Crystals of space group P6/mmm, density and volume per atom from calculation

For 8 crystals of space group P6/mmm, the density and volume per atom given below were calculated with PBE+D3(BJ) using the unnamed plane-wave code. Mean atomic masses derive from the formulas, not from the calculations.

```
crystal,density (g/cm³),mean atomic mass (u),volume per atom (Å³)
LiB8,2.69,10.38,6.4
Zr,6.83,91.22,22.2
CsV3Sb5,6.35,99.39,26.0
P2Se2O,3.56,47.18,22.0
TiC8,3.03,15.99,8.8
B,2.42,10.81,7.4
LiSe6,4.67,68.68,24.4
RbCl4,2.44,45.45,30.9
```

Crystals with a higher density generally have a higher mean atomic mass. Although the density of LiB8 is higher than that of B (2.69 g/cm³ against 2.42 g/cm³), its mean atomic mass is lower (10.38 u against 10.81 u).

The lower density of B compared with LiB8 comes from its larger volume per atom, 7.4 Å³ against 6.4 Å³, which outweighs the greater mass of its atoms. Of the crystals listed, Zr has the highest density (6.83 g/cm³) and B the lowest density (2.42 g/cm³).